The table below lists the density and mean nearest-neighbour distance of 12 crystals of space group Pmm2, as calculated with r2SCAN+D3(BJ) in VASP 6.6.1. Mean atomic masses were derived from the formulas and are not outputs of the calculations.

```
crystal,density (g/cm³),mean atomic mass (u),mean nearest-neighbour distance (Å)
ZnCdSn2O4,5.940,59.90,2.0785
TaW3S8,7.494,82.41,2.4129
Ta2WMoS8,6.651,74.85,2.4318
Zn4Te3Se,5.662,90.41,2.5400
NbReWSnS8,5.954,69.85,2.4428
SiGeP2Cl2,2.740,38.93,2.2503
NbVReWS8,5.995,64.20,2.3804
Pt3MoTe2Se6,8.884,117.52,2.5595
AlB3Sb4,4.471,68.31,2.2082
Nb2MoSnSe8,6.239,86.02,2.5869
SiGeSb2Cl2,3.887,69.19,2.4432
AlAuTeSe,7.206,107.63,2.6351
```

The smallest mean nearest-neighbour distance was calculated for ZnCdSn2O4, 2.0785 Å, whereas AlAuTeSe reaches the largest mean nearest-neighbour distance in the set, 2.6351 Å. When the crystals are compared in pairs, the one with the higher mean atomic mass usually also has the larger mean nearest-neighbour distance. Compare TaW3S8 and SiGeSb2Cl2: the mean atomic mass is higher for TaW3S8 (82.41 u against 69.19 u), whereas the mean nearest-neighbour distance of TaW3S8 is smaller (2.4129 Å against 2.4432 Å). This does not follow the tendency.

No statement on the synthesis of these crystals is implied by the calculations, and a number of them are hypothetical.